Each row of the table is one of 16 crystals that contain antimony. The columns hold minimum direct gap and volume per atom, and these were computed in VASP 6.6.1 with rSCAN.

```
crystal,structure,minimum direct gap (eV),volume per atom (Å³)
BSbO4,I-4,3.71,13.11
BiSbO4,Cmcm,2.96,13.56
Ta3SbN4O4,Cm,2.85,13.53
Ag6SbPS6,R3,1.87,21.96
NaSbTe2,R-3m,1.25,31.81
NaLi2LaSb2,P-3m1,1.19,24.67
Ga3In2Sb3N8,Pm,1.08,14.98
Al2GaSbP2,Imm2,1.06,23.04
Al4SbAsP2,P-42m,0.88,23.10
GaAlSb2,P-4m2,0.84,29.22
InAlSb2,R3m,0.80,32.29
AlIn2Sb2P,I-4m2,0.58,29.92
AlIn2Sb3,I-4m2,0.56,33.22
YPtSb,half-Heusler,0.45,23.79
Al2GaInSb4,R3m,0.36,30.77
AlGaInSb3,P3m1,0.16,31.17
```

Compare the columns for minimum direct gap and volume per atom. Where the minimum direct gap is larger, the volume per atom is mostly smaller. NaSbTe2 and YPtSb go against this tendency. NaSbTe2 has the larger minimum direct gap of the two (1.25 eV and 0.45 eV), but its volume per atom of 31.81 Å³ is larger than that of YPtSb, which is 23.79 Å³. Another exception is InAlSb2 compared with Al2GaInSb4. InAlSb2 has the larger minimum direct gap, 0.80 eV against 0.36 eV. Yet its volume per atom is larger, 32.29 Å³ compared with 30.77 Å³.